Maximum atomic spin moment, substitution energy and gap between filled and empty levels of antimony-doped crystals that contain oxygen

The table lists the maximum atomic spin moment, substitution energy and gap between filled and empty levels of 6 antimony-doped crystals that contain oxygen, calculated with PBEsol in GPAW.

| crystal | crystal structure | defect | max. spin moment of an atom (μB) | substitution energy (eV) | gap between filled and empty levels (eV) |
|---|---|---|---|---|---|
| GeC3O8 | C2 | Sb-doped, cell of 24 atoms | 0.172 | -0.3 | 0.27 |
| TiGeO3 | – | Sb-doped, sheet, cell of 30 atoms | 0.115 | 0.9 | 0.07 |
| Zr2SiGeO8 | P-4m2 | Sb-doped, cell of 24 atoms | 0.182 | 7.5 | 0.63 |
| MgTiB2O6 | R-3 | Sb-doped, cell of 40 atoms | 0.272 | 6.0 | 0.03 |
| ZrTi2Pb3O9 | Pm | Sb-doped, cell of 30 atoms | 0.229 | 1.2 | 0.00 |
| Zr2HfTiO8 | I-4 | Sb-doped, cell of 48 atoms | 0.216 | 6.4 | 0.06 |

Across the table, the gap between filled and empty levels tends to be smaller in crystals whose maximum atomic spin moment is larger. The tendency does not hold for Sb-doped Zr2SiGeO8 and Sb-doped TiGeO3. Although the maximum atomic spin moment of Sb-doped Zr2SiGeO8, 0.182 μB, is larger than that of Sb-doped TiGeO3, 0.115 μB, its gap between filled and empty levels of 0.63 eV is larger than the 0.07 eV of Sb-doped TiGeO3. All defects are neutral. Their energies refer to atoms exchanged with the pure elements.